A table of computed band gap and mean nearest-neighbour distance for sheets that contain bromine

This table gives computed band gap and mean nearest-neighbour distance for 16 sheets that contain bromine. The calculations used PBE as implemented in VASP.

| crystal | band gap (eV) | mean nearest-neighbour distance (Å) |
|---|---|---|
| LaBr2 | 0.0 | 3.0578 |
| SbAsI3BrCl2 | 2.7 | 2.5522 |
| CdFeBr4 | 0.0 | 2.6769 |
| Cd2FeCoBr8 | 0.0 | 2.6546 |
| MgCdBr4 | 3.3 | 2.7310 |
| CrNiBr6 | 0.0 | 2.4758 |
| WMoP2Br2 | 0.3 | 2.5026 |
| CuTe2Br | 0.9 | 2.5168 |
| VAsBr | 0.0 | 2.5212 |
| Y4C4IBr3 | 0.0 | 2.2022 |
| MoPBr | 0.2 | 2.5177 |
| Co2Br3Cl3 | 1.0 | 2.3137 |
| LaZrBr2 | 0.0 | 2.9338 |
| Cd2AsBr | 0.0 | 2.6699 |
| Sb2As2I6Br3Cl3 | 2.7 | 2.5697 |
| CdBr2 | 3.2 | 2.8239 |

We find no clear trend between the mean nearest-neighbour distance and the band gap.